### Crystals of space group P4/mmm and their elastic constant C13, density and mean nearest-neighbour distance

Below, 12 crystals of space group P4/mmm are listed together with their elastic constant C13, density and mean nearest-neighbour distance. All values were obtained from calculations with PET-OMAD-S in UPET 0.3.1.

| crystal | C13 (GPa) | density (g/cm³) | mean nearest-neighbour distance (Å) |
|---|---|---|---|
| ZnPt | 156 | 15.513 | 2.6510 |
| Ta3Al5 | 90 | 8.784 | 2.7705 |
| TaNbAg2 | 120 | 12.077 | 2.7569 |
| Ta3NbC4 | 130 | 12.947 | 2.2079 |
| Al3NiCu2 | 126 | 5.923 | 2.5164 |
| Mg3Cu2P2S | 56 | 3.899 | 2.4994 |
| CsSnBrCl2 | 8 | 3.824 | 3.0054 |
| Al4CuAg | 71 | 4.466 | 2.5215 |
| Al3Cu2Ir | 133 | 8.484 | 2.5668 |
| ZnAl7 | 56 | 3.294 | 2.8225 |
| Cu2AgAu | 134 | 12.734 | 2.6705 |
| Tl3I2Br | 14 | 7.829 | 3.4965 |

The elastic constant C13 ranges from 8 GPa for CsSnBrCl2 to 156 GPa for ZnPt. In most cases, the density is higher where the elastic constant C13 is higher. One departure is seen for Al3NiCu2, whose elastic constant C13 of 126 GPa is higher than the 90 GPa of Ta3Al5, while its density of 5.923 g/cm³ is lower than the 8.784 g/cm³ of Ta3Al5.